## Table of change in volume per atom, gap between filled and empty levels and substitution energy for palladium-doped crystals that contain oxygen

The table holds calculated change in volume per atom, gap between filled and empty levels and substitution energy. It covers 6 palladium-doped crystals that contain oxygen. The calculations used PBEsol in the unnamed code.

| crystal | crystal structure | defect | change in volume (%) | gap between filled and empty levels (eV) | substitution energy (eV) |
|---|---|---|---|---|---|
| ZrO2 | P4_2/nmc | Pd-doped, cell of 48 atoms | 0.5 | 1.9 | 10.4 |
| TiO2 | I4_1/amd | Pd-doped, cell of 30 atoms | 0.5 | 1.6 | 9.1 |
| SrTiO3 | I4/mcm | Pd-doped, cell of 40 atoms | 0.0 | 1.2 | 8.5 |
| ZnO | wurtzite | Pd-doped, cell of 36 atoms | 1.3 | 0.0 | 4.5 |
| Cu2O | Pn-3m | Pd-doped, cell of 24 atoms | 1.0 | 0.0 | 0.5 |
| LiNbO3 | R3c | Pd-doped, cell of 70 atoms | 1.1 | 0.0 | 5.3 |

- In most cases a larger change in volume per atom goes with a smaller gap between filled and empty levels. This is a tendency, not a law.
- Compare Pd-doped ZrO2 and Pd-doped SrTiO3. The change in volume per atom of Pd-doped ZrO2 is larger: 0.5 % against 0.0 %. But its gap between filled and empty levels is larger: 1.9 eV against 1.2 eV.
- The change in volume per atom ranges from 0.0 % for Pd-doped SrTiO3 to 1.3 % for Pd-doped ZnO.

All defects carry no charge. Energies are given for exchange of atoms with the pure elements.